The defect formation energy and outward shift of the neighbours shown here for 8 point defects in crystals that contain cadmium are calculated values. The unnamed code was used, with PBE as the method.

| crystal | crystal structure | defect | defect formation energy (eV) | mean outward shift of neighbours (Å) |
|---|---|---|---|---|
| Mg2ZnCdO4 | Cm | Mg vacancy (site 2 of 2), cell of 31 atoms | 7.72 | 0.40 |
| ZnCdO2 | P-4m2 | Zn vacancy, cell of 31 atoms | 5.33 | 0.40 |
| Be3CdTe2S2 | R3m | Cd-on-Te antisite (site 1 of 2), cell of 32 atoms | 3.92 | 0.15 |
| Zn6CdO7 | C2/m | Zn vacancy (site 2 of 3), cell of 41 atoms | 3.73 | 0.18 |
| ZnCd5Se6 | R3 | Se vacancy (site 1 of 4), cell of 23 atoms | 2.69 | -0.27 |
| ZnCd3Se4 | P-43m | Se vacancy, cell of 31 atoms | 2.55 | -0.28 |
| CdPbTe2 | – | Pb vacancy, sheet, cell of 35 atoms | 0.46 | -0.23 |
| CaZn4CdGe2 | R-3m | Zn-on-Ge antisite, cell of 32 atoms | 0.16 | 0.12 |

For the Mg vacancy in Mg2ZnCdO4, a defect formation energy of 7.72 eV is calculated, which is the highest in the table. The lowest defect formation energy is that of the Zn-on-Ge antisite in CaZn4CdGe2, 0.16 eV. In general, the defect formation energy is higher where the outward shift of the neighbours is larger. This does not hold for every pair. The Zn-on-Ge antisite in CaZn4CdGe2 has a larger outward shift of the neighbours than the Se vacancy in ZnCd5Se6 (0.12 Å against -0.27 Å), but a lower defect formation energy (0.16 eV against 2.69 eV).

All defects are taken as neutral. Their energies are given for atoms exchanged with the pure elements.